### Crystals that contain nickel: density of states near the Fermi level and degree of spin polarisation near the Fermi level

The table below lists the density of states near the Fermi level and degree of spin polarisation near the Fermi level of 6 crystals that contain nickel, all calculated at the r2SCAN level with the unnamed plane-wave code. All structures had been relaxed beforehand at the PBEsol level.

```
crystal             DOS within 0.2 eV of the Fermi level (states/eV per atom)  degree of spin polarisation (%)
Fe3NiSi2 (Amm2)                                                           0.4                            19.60
Co2Ni2SiGe (P-6m2)                                                        0.5                            24.73
NiPt3 (C2/c)                                                              0.9                            31.83
MnFeNi5Pt (Immm)                                                          0.5                            35.72
ThNi5 (P6/mmm)                                                            0.8                            51.39
MnNi6Pt (Pmm2)                                                            1.1                            71.95
```

The degree of spin polarisation near the Fermi level and the density of states near the Fermi level broadly rise together: where the one is higher, the other is usually higher as well. The tendency does not hold for MnFeNi5Pt and NiPt3. Although the degree of spin polarisation near the Fermi level of MnFeNi5Pt is higher (35.72 % as against 31.83 %), its density of states near the Fermi level of 0.5 states/eV per atom is lower than the 0.9 states/eV per atom of NiPt3. The degree of spin polarisation near the Fermi level ranges from 19.60 % for Fe3NiSi2 to 71.95 % for MnNi6Pt.